**Table of lattice parameter c and Fermi velocity for crystals of space group R-3m that contain arsenic**

For 11 crystals of space group R-3m that contain arsenic I ran PBE calculations in VASP to get the lattice parameter c and Fermi velocity. The values are in the table.

```
crystal  c (Å)  mean Fermi velocity (×10⁵ m/s)
Cd2AsI   21.53                            5.75
In2SbAs  21.49                            7.97
HgAsSe2  20.66                            6.99
Cd2AsCl  19.88                            5.61
MgSiAs2  19.83                            6.26
In2AsP   19.76                            6.65
Zn2AsBr  19.38                            7.04
GaInAs2  19.29                            7.52
ScAlAs2  18.84                            4.76
Hf2AsC   18.49                            5.98
Al2AsP   18.29                            7.11
```

In these crystals the Fermi velocity and the lattice parameter c look unrelated. Taking only the 3 crystals that contain indium, I get a mean Fermi velocity of 7.38 ×10⁵ m/s. The others give 6.19 ×10⁵ m/s.